Table of defect formation energy and maximum gap near the Fermi level, lithium interstitials in crystals that contain oxygen

This table holds defect formation energy and maximum gap near the Fermi level for 11 lithium interstitials in crystals that contain oxygen, all calculated in VASP 6.6.1 at the PBEsol level.

| crystal | crystal structure | defect | defect formation energy (eV) | max. gap near the Fermi level (eV) |
|---|---|---|---|---|
| BPO4 | I-4 | Li interstitial, cell of 31 atoms | 2.3 | 7.00 |
| YClO | P4/nmm | Li interstitial, cell of 25 atoms | 2.4 | 4.32 |
| HfO2 | P4_2/nmc | Li interstitial, cell of 25 atoms | 2.2 | 4.13 |
| LiTaO3 | R3c | Li interstitial, cell of 41 atoms | -0.3 | 3.46 |
| ZrHfO4 | I4_1/a | Li interstitial, cell of 25 atoms | 1.7 | 3.43 |
| Al3InO6 | R3 | Li interstitial, cell of 41 atoms | 1.0 | 3.40 |
| Sc2BiClO4 | P4/mmm | Li interstitial, cell of 33 atoms | 0.0 | 2.52 |
| TaNbO5 | Pm | Li interstitial, cell of 29 atoms | -1.9 | 1.86 |
| MgZn3O4 | Pm | Li interstitial, cell of 33 atoms | 0.0 | 1.16 |
| MgZn2CdO4 | Pm | Li interstitial, cell of 33 atoms | -0.5 | 0.67 |
| BaPbO3 | Imma | Li interstitial, cell of 31 atoms | -1.4 | 0.27 |

In most pairs of crystals, the one with the higher defect formation energy also has the larger maximum gap near the Fermi level. An exception: the Li interstitial in Al3InO6 has a higher defect formation energy than the Li interstitial in LiTaO3 (1.0 eV, -0.3 eV), while its maximum gap near the Fermi level of 3.40 eV is smaller than the 3.46 eV of the Li interstitial in LiTaO3. Defect formation energy is highest for the Li interstitial in YClO, at 2.4 eV, and lowest for the Li interstitial in TaNbO5, at -1.9 eV.

Neutral defects only. Each energy assumes atoms are exchanged with the pure elements.